# Screening crystals that contain oxygen by effective electron mass and band gap

This screening covered 8 crystals that contain oxygen. Their effective electron mass and band gap were computed with PBE+D3(BJ) in GPAW 26.7.0 and are collected in the table. Before these calculations, all structures were relaxed with a different method, PBEsol. The mean atomic mass is not a calculated result. It follows directly from the chemical formula.

| crystal | structure | mean atomic mass (u) | electron mass (mₑ) | band gap (eV) |
|---|---|---|---|---|
| MgZnSn2O6 | R3 | 42 | 0.24 | 2.04 |
| K2Na2I2O | I4/mmm | 56 | 0.32 | 1.50 |
| MgGeO3 | R-3c | 29 | 0.32 | 2.64 |
| SiO2 | C2/c | 20 | 0.55 | 5.75 |
| CdCO3 | R-3c | 34 | 0.59 | 2.89 |
| LiBe2BO3F2 | R32 | 14 | 0.64 | 6.29 |
| LiCu3O2 | R-3m | 38 | 1.15 | 1.27 |
| KCu3O2 | R-3m | 44 | 1.36 | 1.32 |

No clear relation between effective electron mass and band gap shows up in this table.

Whether all of these crystals can be made is not something calculations of this kind can answer. Some of them exist only on paper.